The band gap and ionisation energy given below for 8 films that contain silicon come from calculations with HSE06 in the unnamed plane-wave code.

```
crystal,crystal structure,film,band gap (eV),ionisation energy (eV)
AlSiP3(001),Pnma,12.1 Å,1.050,5.551
SrCu2SiS4(100),I-42m,9.2 Å,2.520,5.711
CdSiP2(110),I-42d,18.0 Å,1.811,5.939
Cu2SiS3(100),Cmc2_1,10.8 Å,2.809,5.951
CdSiN2(010),Pna2_1,10.0 Å,2.613,6.191
CdAg2SiS4(100),I-42m,8.3 Å,1.121,6.379
MgSiO3(110),Cmcm,10.3 Å,5.138,7.100
ZnSiO3(11-20),R-3,7.1 Å,4.704,8.082
```

The band gap tends to follow the ionisation energy, being larger for most crystals whose ionisation energy is higher. A counterexample is CdAg2SiS4(100), whose ionisation energy (6.379 eV) is higher than that of SrCu2SiS4(100) (5.711 eV) but whose band gap (1.121 eV) is smaller than the value for SrCu2SiS4(100) (2.520 eV). The 3 crystals that contain cadmium have a mean band gap of 1.848 eV, compared with 3.244 eV for the others.